This covers 11 films that contain oxygen. For each one the table gives ionisation energy, band gap and electron affinity, calculated with r2SCAN in the unnamed code. I didn't relax the structures with the method used here. They had been relaxed with PBE beforehand.

\begin{tabular}{lrrrrr}
\hline
crystal & crystal structure & film & ionisation energy (eV) & band gap (eV) & electron affinity (eV) \\
\hline
V2Cd2O7(110) & C2/m & 16.6 Å & 7.5 & 2.918 & 4.560 \\
LaAgO2(11-20) & P6\_3/mmc & 3.8 Å & 4.9 & 3.125 & 1.748 \\
MgZn3O4(11-20) & R-3m & 7.6 Å & 5.0 & 0.595 & 4.406 \\
Mg2ZnCdO4(010) & Cm & 6.7 Å & 5.9 & 2.185 & 3.762 \\
Mg3Zn4Cd2O9(010) & – & 15 Å, Cd at the surface & 5.5 & 1.296 & 4.159 \\
Sr2ZrHfO6(100) & I4/m & 5.8 Å & 5.5 & 4.148 & 1.349 \\
CaTiTeO2(11-20) & P3m1 & 5.5 Å & 4.5 & 1.010 & 3.504 \\
TiVO4(100) & Pmn2\_1 & 4.4 Å & 5.7 & 0.301 & 5.433 \\
MgGeO3(001) & C2/m & 17.2 Å & 6.6 & 1.958 & 4.631 \\
HgSnCO(11-20) & R3m & 10.9 Å & 5.5 & 0.546 & 4.938 \\
SrMgO2(001) & Pnma & 5.7 Å & 5.4 & 3.408 & 2.025 \\
\hline
\end{tabular}

The largest band gap in the table belongs to Sr2ZrHfO6(100) (4.148 eV). The smallest belongs to TiVO4(100) (0.301 eV). If you sort by electron affinity, the band gap mostly drops as you go. A larger electron affinity tends to mean a smaller band gap. CaTiTeO2(11-20) and V2Cd2O7(110) are a counterexample. With 4.560 eV against 3.504 eV, V2Cd2O7(110) has the larger electron affinity. But its band gap is larger: 2.918 eV, against 1.010 eV for CaTiTeO2(11-20). Likewise for MgGeO3(001) and MgZn3O4(11-20). For MgGeO3(001) the electron affinity is 4.631 eV, for MgZn3O4(11-20) it is 4.406 eV. So MgGeO3(001) has the larger electron affinity. But the band gap of MgGeO3(001) (1.958 eV) is larger than that of MgZn3O4(11-20) (0.595 eV).